## Shear modulus and mean nearest-neighbour distance of crystals that contain gallium

We calculate the shear modulus and mean nearest-neighbour distance of 11 crystals that contain gallium with PBEsol, running VASP 6.6.1, and collect the results in this table.

| crystal | shear modulus (GPa) | mean nearest-neighbour distance (Å) |
|---|---|---|
| AlGaIn2N4 (P-42m) | 76.0 | 1.980 |
| Mg3GaP (Pm-3m) | 20.2 | 2.622 |
| AlGaS3 (R3c) | 44.6 | 2.371 |
| NaGaSe2 (I-42d) | 8.8 | 2.528 |
| AlGa2PN2 (I-4m2) | 77.5 | 2.017 |
| Al7GaP8 (Pm) | 44.9 | 2.364 |
| AlGa3Sb3As (R3m) | 33.0 | 2.578 |
| Ga5InSb6 (P3m1) | 27.6 | 2.658 |
| GaP (P4_2/mnm) | 34.5 | 2.337 |
| Y3GaN4 (P-4m2) | 30.8 | 2.162 |
| AlGaIn2SbAs3 (Pmm2) | 30.0 | 2.543 |

A higher shear modulus generally goes with a smaller mean nearest-neighbour distance in this table. Compare AlGaS3 with Y3GaN4: AlGaS3 has a higher shear modulus (44.6 GPa against 30.8 GPa), and still its mean nearest-neighbour distance is larger (2.371 Å against 2.162 Å). For the 3 crystals that contain nitrogen, the shear modulus averages 61.4 GPa, compared with 30.4 GPa for the rest.